For 16 crystals that contain sulfur, we calculated the effective electron mass and band gap with PBEsol+D3(BJ), using GPAW. The results are collected in the table below. Structural relaxation was carried out separately, with PBEsol, ahead of these calculations. The mean atomic mass in the table is not a calculated quantity. It follows directly from the chemical formula.

```
crystal           mean atomic mass (u)  electron mass (mₑ)  band gap (eV)
Cd10TeSe8S (Cm)                     96                0.05           0.33
Cd4SeS3 (P-43m)                     78                0.09           0.86
Zn10TeSe8S (Cm)                     72                0.10           0.95
AlGa2InS6 (R3)                      47                0.11           1.04
BeCdSeS (P3m1)                      58                0.15           0.95
Zn4SeS3 (P-43m)                     55                0.15           1.81
LiInS2 (P3m1)                       46                0.17           0.53
MgCd2S3 (Imm2)                      58                0.17           1.66
Mg10TeSe8S (Cm)                     52                0.18           1.72
AlGaCdS4 (I-4)                      48                0.24           2.43
CaBeSeS (P3m1)                      40                0.27           1.51
K4SeS (R-3m)                        45                0.33           2.16
NaHS (Pmc2_1)                       19                0.42           3.02
ZnBeS2 (P3m1)                       35                0.48           3.08
Na6AsPSe4S4 (P1)                    43                0.50           0.97
CaSO4 (I4_1/a)                      23                1.17           6.09
```

Looking at the effective electron mass, the largest value belongs to CaSO4 (1.17 mₑ) and the smallest to Cd10TeSe8S (0.05 mₑ). On the whole, the mean atomic mass falls as the effective electron mass rises. One exception is given by MgCd2S3 and AlGa2InS6: the effective electron mass is larger for MgCd2S3 (0.17 mₑ) than for AlGa2InS6 (0.11 mₑ), while the mean atomic mass is higher for MgCd2S3 (58 u) than for AlGa2InS6 (47 u). Another case runs against the tendency as well. Although the effective electron mass of AlGaCdS4 (0.24 mₑ) is larger than that of LiInS2 (0.17 mₑ), the mean atomic mass of AlGaCdS4 is higher than that of LiInS2, with 48 u against 46 u.